### Overview of density of states near the Fermi level, density, volume per atom and formation energy for crystals that contain titanium

Below are 10 crystals that contain titanium with their density of states near the Fermi level, density, volume per atom and formation energy. All values were calculated with rev-vdW-DF2 in CP2K.

| crystal | structure | DOS within 0.2 eV of the Fermi level (states/eV per atom) | density (g/cm³) | volume per atom (Å³) | formation energy (eV/atom) |
|---|---|---|---|---|---|
| TiTa | CsCl type | 2.0 | 11.022 | 17.24 | 0.116 |
| TiMoSi4 | F222 | 0.4 | 5.090 | 13.93 | −0.437 |
| TiSiC2 | P-6m2 | 0.1 | 3.610 | 11.50 | 0.226 |
| TiTa2CN2 | Amm2 | 0.5 | 10.939 | 11.38 | −1.127 |
| Ti4CN2 | I4/mmm | 0.6 | 5.003 | 10.98 | −1.493 |
| ZrTiN2 | P4/mmm | 0.4 | 6.368 | 10.89 | −1.945 |
| HfTiNb2N4 | P2/m | 0.4 | 9.155 | 10.61 | −1.662 |
| HfTiN2 | Pmmn | 0.4 | 9.953 | 10.61 | −2.021 |
| TiNbN2 | I4_1/amd | 0.5 | 6.860 | 10.21 | −1.594 |
| TiMoN2 | P4/mmm | 0.6 | 7.232 | 9.86 | −1.144 |

- TiTa has the largest volume per atom in the table, at 17.24 Å³, and TiMoN2 the smallest, at 9.86 Å³.
- Broadly, the higher the formation energy, the larger the volume per atom, though the rule is not strict.
- TiMoN2 goes against this: its formation energy is higher than that of ZrTiN2 (−1.144 eV/atom against −1.945 eV/atom), yet its volume per atom is smaller (9.86 Å³ against 10.89 Å³).
- If you take the 7 crystals that contain nitrogen, their mean volume per atom comes to 10.65 Å³, against 14.22 Å³ for the remainder.